**Films that contain arsenic: electron affinity, ionisation energy and minimum direct gap**

In the following table I have gathered the electron affinity, ionisation energy and minimum direct gap of 14 films that contain arsenic, which were obtained from PBE calculations carried out in CP2K. All calculations were done on structures that had previously been relaxed with PBEsol.

\begin{tabular}{lrrrrr}
\hline
crystal & crystal structure & film & electron affinity (eV) & ionisation energy (eV) & minimum direct gap (eV) \\
\hline
RbYCdAs2(010) & Cmc2\_1 & 15.0 Å & 3.07 & 3.4 & 0.4 \\
SrCd2As2(10-11) & P-3m1 & 3.4 Å & 3.09 & 3.9 & 0.8 \\
SrZnCdAs2(11-20) & P3m1 & 4.3 Å & 3.22 & 4.3 & 1.1 \\
GaInAsN(11-20) & P3m1 & 3.8 Å & 3.49 & 5.3 & 1.9 \\
AlGa2In2As5(100) & Imm2 & 4.1 Å & 3.61 & 5.0 & 1.4 \\
GaIn4SbAs4(11-20) & R3m & 8.6 Å & 3.93 & 4.8 & 0.9 \\
Ga2AsN(010) & Cm & 16.0 Å & 4.05 & 5.1 & 1.1 \\
Ga3Sb2As(100) & I-4m2 & 8.5 Å & 4.07 & 4.5 & 0.5 \\
AlGa2As3(010) & Imm2 & 12.1 Å & 4.17 & 5.1 & 1.3 \\
Al2GaAsP2(010) & Imm2 & 11.7 Å & 4.33 & 5.4 & 1.6 \\
AlGaAsN(11-20) & P3m1 & 5.4 Å & 4.44 & 5.0 & 0.9 \\
Ga2AsP(11-20) & P3m1 & 5.9 Å & 4.53 & 5.4 & 1.4 \\
Al2AsP(11-20) & P3m1 & 5.9 Å & 4.60 & 5.7 & 1.4 \\
Al2Ga2InAs5(11-20) & R3m & 6.1 Å & 4.82 & 5.1 & 0.5 \\
\hline
\end{tabular}

The minimum direct gap and the ionisation energy appear to be linked, since a larger minimum direct gap generally comes with a higher ionisation energy in this set. When SrZnCdAs2(11-20) and Al2Ga2InAs5(11-20) are compared, the tendency is reversed: SrZnCdAs2(11-20) has the larger minimum direct gap, 1.1 eV against 0.5 eV, yet its ionisation energy is lower, 4.3 eV against 5.1 eV. The crystals GaInAsN(11-20) and Al2AsP(11-20) break the pattern as well, since GaInAsN(11-20) combines the larger minimum direct gap of the two (1.9 eV vs. 1.4 eV) with a lower ionisation energy (5.3 eV vs. 5.7 eV). The 3 crystals that contain phosphorus have a mean minimum direct gap of 1.5 eV, compared with 1.0 eV for the rest. Of all the crystals in the table, GaInAsN(11-20) has the largest minimum direct gap at 1.9 eV, while RbYCdAs2(010) has the smallest minimum direct gap at 0.4 eV.